On the densities of states near the Fermi level of crystals of space group P-6m2

The table below lists the densities of states near the Fermi level of 11 crystals of space group P-6m2, as they were calculated with r2SCAN+rVV10 in VASP. Before these calculations, the structures had been relaxed with a different method, PBE+D3(BJ). The mean atomic mass was not a result of the calculations. It followed directly from the formula.

```
crystal	mean atomic mass (u)	DOS within 0.2 eV of the Fermi level (states/eV per atom)
InB3N4	25	0.081
NbFeS4	46	0.596
NbReS4	68	0.549
ReMoS4	68	0.546
NbSbP2Br2	73	0.571
WPBr	98	0.831
TaNbTe2S2	99	0.816
NbReSe4	99	0.742
NbTeSe	100	1.015
ReMoTe2S2	100	0.309
TaWSe4	113	0.408
```

Across these crystals, the mean atomic mass did not follow the density of states near the Fermi level in any recognisable way. The 6 crystals that contain niobium had a mean density of states near the Fermi level of 0.715 states/eV per atom, the others one of 0.435 states/eV per atom. The values of the density of states near the Fermi level spanned the range between InB3N4, with 0.081 states/eV per atom, and NbTeSe, with 1.015 states/eV per atom.